# Table of maximum gap near the Fermi level and maximum atomic spin moment for point defects in crystals that contain oxygen

The following data cover 8 point defects in crystals that contain oxygen. For each, the table gives the maximum gap near the Fermi level and maximum atomic spin moment, calculated with r2SCAN in GPAW.

| crystal | crystal structure | defect | max. gap near the Fermi level (eV) | max. spin moment of an atom (μB) |
|---|---|---|---|---|
| Ba2CoO4 | Pnma | Fe-doped, cell of 28 atoms | 0.39 | 3.086 |
| Zr3HfO8 | Amm2 | Nb-doped, cell of 24 atoms | 3.33 | 0.738 |
| ZrTiPb2O6 | I4mm | 16.7% F | 2.87 | 0.703 |
| ZnO | rock salt | Cu-doped, cell of 32 atoms | 0.83 | 0.642 |
| Ba2SrTi3O9 | Amm2 | Ti vacancy (site 1 of 2), cell of 29 atoms | 1.91 | 0.407 |
| ZnSiO3 | R32 | Si vacancy, cell of 39 atoms | 3.99 | 0.310 |
| ScAlCu2O4 | P-3m1 | Sc vacancy, cell of 31 atoms | 1.77 | 0.250 |
| GeO2 | P4_2/mnm | B-doped, cell of 24 atoms | 2.34 | 0.167 |

For these crystals the maximum gap near the Fermi level and the maximum atomic spin moment appear unrelated, at least in any way that is clear from the table. Of the crystals listed, Fe-doped Ba2CoO4 has the largest maximum atomic spin moment, at 3.086 μB, and B-doped GeO2 has the smallest maximum atomic spin moment, at 0.167 μB.